All entries are calculated values: the maximum zone-centre phonon frequency without LO shift, transverse speed of sound, volume per atom and longitudinal speed of sound of 16 crystals that contain carbon, computed with PET-OMAD-S using UPET 0.3.1.

| crystal | structure | max. phonon at Γ, no LO shift (cm⁻¹) | transverse speed of sound (km/s) | volume per atom (Å³) | longitudinal speed of sound (km/s) |
|---|---|---|---|---|---|
| SrTiB4C4 | P4/m | 1376 | 5.052 | 9.64 | 8.8 |
| Si7SnC8 | P3m1 | 900 | 6.276 | 11.01 | 10.2 |
| Nb3V3CN5 | Cm | 803 | 4.781 | 9.51 | 8.5 |
| WMoC | I-4m2 | 742 | 3.218 | 12.25 | 6.0 |
| TiAlC2 | R-3m | 720 | 5.006 | 9.77 | 9.7 |
| VMoC2 | R-3m | 704 | 4.493 | 9.46 | 8.2 |
| HfTa2V2C5 | Immm | 697 | 3.864 | 10.35 | 6.7 |
| TiRuCN | R3m | 691 | 3.249 | 9.79 | 7.0 |
| Ta2NbC3 | C2/m | 691 | 3.478 | 10.97 | 6.3 |
| HfTaWC3 | Imm2 | 671 | 3.085 | 11.05 | 5.7 |
| Nb2V2CN3 | P4mm | 668 | 4.182 | 9.72 | 8.0 |
| Ta2V2CN3 | P-6m2 | 620 | 3.812 | 9.73 | 6.9 |
| VC | rock salt | 570 | 5.441 | 8.72 | 9.3 |
| Ge7C | C2/m | 554 | 2.932 | 19.70 | 5.1 |
| SiGe3C2 | P6_3/mmc | 364 | 3.147 | 12.76 | 5.5 |
| Y3InC | Pm-3m | 320 | 3.304 | 23.03 | 5.3 |

The highest transverse speed of sound in the table belongs to Si7SnC8 (6.276 km/s), the lowest transverse speed of sound to Ge7C (2.932 km/s). A higher transverse speed of sound is, for most entries, accompanied by a higher longitudinal speed of sound. Compared with TiRuCN, HfTa2V2C5 combines a higher transverse speed of sound (3.864 km/s versus 3.249 km/s) with a lower longitudinal speed of sound (6.7 km/s versus 7.0 km/s), contrary to the tendency stated above. A further deviation concerns Y3InC. Its transverse speed of sound is higher than that of WMoC (3.304 km/s against 3.218 km/s), but its longitudinal speed of sound is nevertheless lower, at 5.3 km/s compared with 6.0 km/s for WMoC.